## Calculated band gap, ionisation energy and mean nearest-neighbour distance of films that contain rubidium

The following table gives band gap, ionisation energy and mean nearest-neighbour distance for 7 films that contain rubidium. The values were obtained with PBEsol, as implemented in Quantum ESPRESSO.

```
crystal          crystal structure    film  band gap (eV)  ionisation energy (eV)  mean nearest-neighbour distance (Å)
RbNaLi2O2(100)              Pmn2_1   5.2 Å          1.435                    2.74                               1.9712
RbAuO(110)                  I4/mmm   7.0 Å          1.507                    3.29                               2.2628
CsRbNiF6(110)                F-43m  12.3 Å          1.520                    7.48                               2.0474
Rb2ICl(110)                 P4/mmm   8.8 Å          3.602                    5.24                               3.4229
RbKCl2(11-20)                 R-3m   4.5 Å          4.630                    5.98                               2.9863
CsRbTiF6(11-20)               P3m1   6.0 Å          5.028                    7.61                               2.0725
RbLiF2(001)                   C2/c  11.6 Å          5.214                    6.07                               2.0408
```

In this set, RbNaLi2O2(100) has the smallest band gap, 1.435 eV, and RbLiF2(001) the largest, 5.214 eV. As a tendency, the ionisation energy is higher for the crystals with a larger band gap.

The tendency fails for RbKCl2(11-20) and CsRbNiF6(110). Although RbKCl2(11-20) has the larger band gap, 4.630 eV against 1.520 eV, its ionisation energy of 5.98 eV is lower than the 7.48 eV of CsRbNiF6(110). The band gap hardly distinguishes RbAuO(110) from CsRbNiF6(110), at 1.507 eV and 1.520 eV. The ionisation energy, at 3.29 eV and 7.48 eV, does.